Computed density and lattice parameter a for crystals with the zinc-blende structure

The table lists the density and lattice parameter a of 19 crystals with the zinc-blende structure, calculated with revPBE in GPAW. The mean atomic mass is independent of the calculations, being determined by the formula.

| crystal | density (g/cm³) | a (Å) | mean atomic mass (u) |
|---|---|---|---|
| GaAs | 4.91 | 5.807 | 72.3 |
| ZrAs | 4.90 | 6.083 | 83.1 |
| GaBi | 6.75 | 6.498 | 139.4 |
| TaGe | 8.24 | 5.890 | 126.8 |
| SiC | 3.12 | 4.405 | 20.0 |
| AlP | 2.27 | 5.538 | 29.0 |
| YTe | 4.37 | 6.905 | 108.3 |
| InSb | 5.30 | 6.666 | 118.3 |
| InAs | 5.22 | 6.225 | 94.9 |
| GeSn | 5.20 | 6.253 | 95.7 |
| HfC | 9.66 | 5.079 | 95.3 |
| PtGe | 9.81 | 5.660 | 133.9 |
| MgO | 2.66 | 4.651 | 20.2 |
| InP | 4.50 | 5.992 | 72.9 |
| BSb | 5.95 | 5.290 | 66.3 |
| GePb | 6.82 | 6.484 | 139.9 |
| TaC | 11.22 | 4.852 | 96.5 |
| SnC | 6.52 | 5.106 | 65.4 |
| NbP | 4.68 | 5.603 | 61.9 |

Ordered by mean atomic mass, the crystals fall roughly into the same order of lattice parameter a. TaC is an exception: its mean atomic mass is higher than that of GaAs (96.5 u against 72.3 u), yet its lattice parameter a is smaller (4.852 Å against 5.807 Å). Another counterexample concerns PtGe and InAs. Although PtGe has the higher mean atomic mass of the two (133.9 u versus 94.9 u), its lattice parameter a is smaller (5.660 Å versus 6.225 Å). In the series InP 5.992 Å, InAs 6.225 Å, InSb 6.666 Å, where a single element descends one group of the periodic table, the lattice parameter a grows at each step.